We calculated the band gap and surface energy of 10 films that contain sodium with PBEsol, using Quantum ESPRESSO, and list them in the table.

```
crystal          crystal structure    film  band gap (eV)  surface energy (J/m²)
RbNaF2(110)                 P4/mmm  10.6 Å           4.61                    0.0
Na4IrO4(001)                  I4/m   9.4 Å           0.00                    0.5
NaFe2Sb2(100)               I4/mmm   3.5 Å           0.00                    0.8
NaClO4(001)                   Cmcm  14.2 Å           5.56                    0.1
Na2Mg2SbAs(110)               Pmma   6.7 Å           0.64                    0.6
NaNO2(100)                    Imm2   5.3 Å           2.22                    0.2
NaCl(110)                rock salt  11.9 Å           4.36                    0.4
Na2Te(311)            antifluorite   8.7 Å           1.36                    0.5
NaCrSe2(11-20)                R-3m   5.6 Å           0.00                    0.8
NaLaS2(110)               I4_1/amd   8.1 Å           2.40                    0.8
```

A mean surface energy of 0.3 J/m² belongs to the 3 crystals that contain oxygen, and one of 0.6 J/m² to all the others. The band gap and the surface energy largely run against each other: a larger band gap usually comes with a lower surface energy. NaLaS2(110) and Na4IrO4(001) provide a counterexample. The band gap of NaLaS2(110) is larger (2.40 eV against 0.00 eV), but the surface energy of NaLaS2(110) is higher (0.8 J/m² against 0.5 J/m²).